The table below gives the elastic constant C11, effective electron mass and bulk modulus of 10 crystals of four elements, calculated with PBEsol in the unnamed code.

| crystal | structure | C11 (GPa) | electron mass (mₑ) | bulk modulus (GPa) |
|---|---|---|---|---|
| LiYRhSb | F-43m | 162.22 | 0.4 | 107 |
| LiLuRhSb | F-43m | 164.10 | 0.4 | 113 |
| LiScRhSb | F-43m | 169.83 | 0.5 | 119 |
| Cd2BiSbO6 | R3 | 216.08 | 0.9 | 119 |
| BaSrTi2O6 | R3m | 285.68 | 0.8 | 138 |
| Sc2AlGaN4 | I-4 | 219.56 | 1.7 | 167 |
| Zn2GaPN4 | I-4 | 287.15 | 0.3 | 195 |
| AlInAsP | P3m1 | 116.24 | 0.1 | 69 |
| Cd2SiSnP4 | I-4 | 105.50 | 0.1 | 73 |
| Mg2ZnCdO4 | P3m1 | 163.47 | 0.2 | 118 |

On the whole, the elastic constant C11 and the effective electron mass rise together: a higher elastic constant C11 mostly goes with a larger effective electron mass. One exception is Zn2GaPN4. Its elastic constant C11 of 287.15 GPa is higher than the 169.83 GPa of LiScRhSb, but its effective electron mass, 0.3 mₑ, is smaller than that of LiScRhSb, 0.5 mₑ. Taking only the 3 crystals that contain phosphorus, the effective electron mass averages 0.2 mₑ. The remaining crystals average 0.7 mₑ.